**Worked example: mean nearest-neighbour distance and density of crystals that contain osmium**

In this example, 12 crystals that contain osmium are compared. Their mean nearest-neighbour distance and density were calculated with PBEsol, using GPAW.

\begin{tabular}{lrrr}
\hline
crystal & structure & mean nearest-neighbour distance (Å) & density (g/cm³) \\
\hline
Ca2OsH6 & Fm-3m & 1.896 & 5.0 \\
NaOs2O6 & Fd-3m & 2.030 & 6.5 \\
Al4RuOs & C2/m & 2.592 & 8.0 \\
OsP2 & Pnnm & 2.277 & 9.6 \\
OsSi & P6\_3/mmc & 2.344 & 10.6 \\
YOs2Si2 & I4/mmm & 2.536 & 10.6 \\
TiOsP & P-62m & 2.444 & 10.9 \\
OsSe2 & Pa-3 & 2.463 & 11.1 \\
OsTe2 & Pa-3 & 2.637 & 11.4 \\
Co2Os & C2/c & 2.474 & 15.1 \\
AlOs3 & Fm-3m & 2.627 & 17.8 \\
Ta2OsW & Heusler & 2.754 & 19.0 \\
\hline
\end{tabular}

It can be seen that density and mean nearest-neighbour distance mostly rise together: the crystals with a higher density usually have a larger mean nearest-neighbour distance. Not all crystals follow the trend, as TiOsP and Al4RuOs show. The density is higher for TiOsP (10.9 g/cm³ versus 8.0 g/cm³), but the mean nearest-neighbour distance of TiOsP, 2.444 Å, is smaller than that of Al4RuOs, 2.592 Å. A second case of this kind is given by OsSe2 and YOs2Si2. The density is 11.1 g/cm³ for OsSe2 and 10.6 g/cm³ for YOs2Si2, so it is higher for OsSe2. The mean nearest-neighbour distance, however, is 2.463 Å for OsSe2 and 2.536 Å for YOs2Si2, which means that it is smaller for OsSe2. The smallest mean nearest-neighbour distance in this set, 1.896 Å, belongs to Ca2OsH6, and the largest mean nearest-neighbour distance, 2.754 Å, belongs to Ta2OsW.